Notes on layer spacing and electron affinity of sheets that contain magnesium

This table holds the layer spacing and electron affinity of 8 sheets that contain magnesium, calculated with PBE+D3(BJ) in GPAW.

```
crystal	form	layer spacing (Å)	electron affinity (eV)
MgH2O2	3 layers	4.61	1.044
MgCl2	4 layers	5.86	2.329
MgBr2	2 layers	6.30	2.623
CaMg2Cl6	2 layers	5.87	2.712
MgI2	2 layers	6.85	2.722
CaMgCl4	2 layers	5.84	2.755
MgAl2H8	3 layers	5.74	3.220
MgGeBr6	2 layers	6.20	5.581
```

There is no clear tendency linking layer spacing and electron affinity among these entries. The layer spacing ranges from 4.61 Å for MgH2O2 to 6.85 Å for MgI2.